Crystals of three elements compared by volume per atom and net spin moment per atom

We calculated the volume per atom and net spin moment per atom of 13 crystals of three elements with PBE in ABINIT, and the table summarizes the results.

| crystal | structure | volume per atom (Å³) | net moment per atom (μB) |
|---|---|---|---|
| Na2NiO2 | I4/mmm | 19.613 | 0.4 |
| AlCu2Mo | F-43m | 13.798 | 0.3 |
| Co2RhW | P4/mmm | 12.626 | 0.2 |
| Al3Co2Rh | P4/mmm | 12.270 | 0.1 |
| Mn3InC | Pm-3m | 12.269 | 1.2 |
| CdCo3N | Pm-3m | 11.371 | 0.7 |
| Co3SnC | Pm-3m | 11.331 | 0.4 |
| Ta2MoN3 | P-62m | 11.324 | 0.1 |
| Mn3GaC | Pm-3m | 11.073 | 0.8 |
| Mn3AlC | Pm-3m | 11.000 | 0.8 |
| ZnCo3C | Pm-3m | 10.376 | 0.2 |
| TaCrN2 | Imm2 | 9.702 | 0.2 |
| LiCoO2 | P4/mmm | 8.229 | 0.6 |

In this table there is no clear relation between the net spin moment per atom and the volume per atom. Averaged over the 3 crystals that contain manganese, the net spin moment per atom is 0.9 μB. For the remaining crystals the mean is 0.3 μB.